Computed bulk moduli of crystals that contain oxygen

For 14 crystals that contain oxygen, the table gives the bulk moduli that the unnamed code yields at the PBEsol level. We derive the mean atomic mass from the formula, not from the calculations.

```json
[
  {"crystal": "SrRuO3", "structure": "Pm-3m", "bulk modulus (GPa)": 181, "mean atomic mass (u)": 47.34},
  {"crystal": "CeO2", "structure": "P4_2/mnm", "bulk modulus (GPa)": 133, "mean atomic mass (u)": 57.37},
  {"crystal": "MgZnO2", "structure": "P3m1", "bulk modulus (GPa)": 130, "mean atomic mass (u)": 30.42},
  {"crystal": "HgO", "structure": "P3_221", "bulk modulus (GPa)": 32, "mean atomic mass (u)": 108.29},
  {"crystal": "BaTaO3", "structure": "Pm-3m", "bulk modulus (GPa)": 196, "mean atomic mass (u)": 73.26},
  {"crystal": "LaOF", "structure": "P4/nmm", "bulk modulus (GPa)": 116, "mean atomic mass (u)": 57.97},
  {"crystal": "Na2O", "structure": "antifluorite", "bulk modulus (GPa)": 48, "mean atomic mass (u)": 20.66},
  {"crystal": "TaO3", "structure": "Pm-3m", "bulk modulus (GPa)": 195, "mean atomic mass (u)": 57.24},
  {"crystal": "LuAsO4", "structure": "I4_1/amd", "bulk modulus (GPa)": 142, "mean atomic mass (u)": 52.31},
  {"crystal": "Li2MnO3", "structure": "C2/m", "bulk modulus (GPa)": 123, "mean atomic mass (u)": 19.47},
  {"crystal": "CoO", "structure": "P6_3mc", "bulk modulus (GPa)": 124, "mean atomic mass (u)": 37.47},
  {"crystal": "MgO", "structure": "P6_3/mmc", "bulk modulus (GPa)": 130, "mean atomic mass (u)": 20.15},
  {"crystal": "ErVO4", "structure": "I4_1/amd", "bulk modulus (GPa)": 134, "mean atomic mass (u)": 47.03},
  {"crystal": "Bi4Ge3O12", "structure": "I-43d", "bulk modulus (GPa)": 56, "mean atomic mass (u)": 65.57}
]
```

At 196 GPa, the bulk modulus of BaTaO3 exceeds that of every other crystal here, and at 32 GPa, the bulk modulus of HgO falls below all the rest. The mean atomic mass does not follow the bulk modulus in any clear way here.